**Computed maximum zone-centre phonon frequency without LO shift and volume per atom of crystals that contain iron**

The table summarizes the maximum zone-centre phonon frequency without LO shift and volume per atom computed for 20 crystals that contain iron, using the MACE-MPA-0 method as implemented in MACE. The mean atomic mass column is determined by the formula of each crystal, not by the calculations.

```
crystal       structure  max. phonon at Γ, no LO shift (cm⁻¹)  mean atomic mass (u)  volume per atom (Å³)
FeCoB2           Pmn2_1                                   709                 34.10                   7.7
MnFeB2            I-4m2                                   781                 33.10                   7.7
Fe2CoNi9           Cmmm                                   265                 58.24                  11.1
Fe2Co2Ni7Cu       P-4m2                                   259                 58.66                  11.2
FeCo4            I4/mmm                                   222                 58.32                  11.2
LaGa2FeO6         I-42m                                   721                 43.02                  11.3
MnFe4Co2           Fmm2                                   268                 56.60                  11.6
Fe7RhRe4Si4       P-43m                                   347                 84.44                  12.1
FeNi2Pt            P2/m                                   258                 92.08                  12.6
InFe2Co4Sb         R-3m                                   229                 73.00                  13.3
La2InFeO6           R-3                                   549                 54.45                  13.4
FeRuBi2O6          R-3m                                   551                 67.09                  13.5
FeNi3S8             R-3                                   387                 40.70                  14.2
FePd          CsCl type                                   178                 81.13                  14.4
FePt          CsCl type                                   154                125.46                  14.5
Zr2FePbO6        P4/mmm                                   820                 54.15                  14.6
NbGa4Fe2WGe4      I-42m                                   245                 79.82                  15.9
Ba2Al3FeO8           P3                                   907                 38.53                  15.9
ZnCr4FeS8         F-43m                                   352                 41.83                  17.9
NaFe2S4            P2/m                                   298                 37.56                  18.3
```

The highest maximum zone-centre phonon frequency without LO shift is found for Ba2Al3FeO8 (907 cm⁻¹), the lowest for FePt (154 cm⁻¹). Crystals with a higher mean atomic mass tend to show a lower maximum zone-centre phonon frequency without LO shift. This tendency is not followed by Fe7RhRe4Si4 and FeCo4. Although the mean atomic mass of Fe7RhRe4Si4 is higher (84.44 u against 58.32 u), its maximum zone-centre phonon frequency without LO shift of 347 cm⁻¹ is higher than the 222 cm⁻¹ of FeCo4. FeRuBi2O6 and NaFe2S4 do not follow the tendency either. With 67.09 u against 37.56 u, the mean atomic mass of FeRuBi2O6 is higher, but its maximum zone-centre phonon frequency without LO shift is higher (551 cm⁻¹ against 298 cm⁻¹). The mean maximum zone-centre phonon frequency without LO shift is 710 cm⁻¹ for the 5 members that contain oxygen and 330 cm⁻¹ for the remainder of the set.